### Density, band gap and mean nearest-neighbour distance for a set of crystals that contain silicon

For 6 crystals that contain silicon, density, band gap and mean nearest-neighbour distance were computed at the PW91 level using GPAW and are summarized in the table. Mean atomic mass is determined by the formula and was not computed.

| crystal | structure | density (g/cm³) | band gap (eV) | mean nearest-neighbour distance (Å) | mean atomic mass (u) |
|---|---|---|---|---|---|
| SiO2 | P3_121 | 2.485 | 5.67 | 1.63 | 20.03 |
| VCr3Si4 | R3 | 5.316 | 0.00 | 2.33 | 39.91 |
| NiPdRuSi6 | P3m1 | 5.329 | 0.00 | 2.41 | 48.30 |
| TiSi2O6 | C222 | 2.293 | 4.11 | 1.66 | 22.23 |
| Si2SnPb5 | P3m1 | 6.990 | 0.00 | 2.75 | 151.36 |
| SiO2 | I-42d | 2.133 | 5.77 | 1.63 | 20.03 |

The band gap averages 5.18 eV over the 3 entries that contain oxygen and 0.00 eV over all other entries. In most cases the mean atomic mass is lower where the band gap is larger.

PW91 generally underestimates band gaps relative to experiment.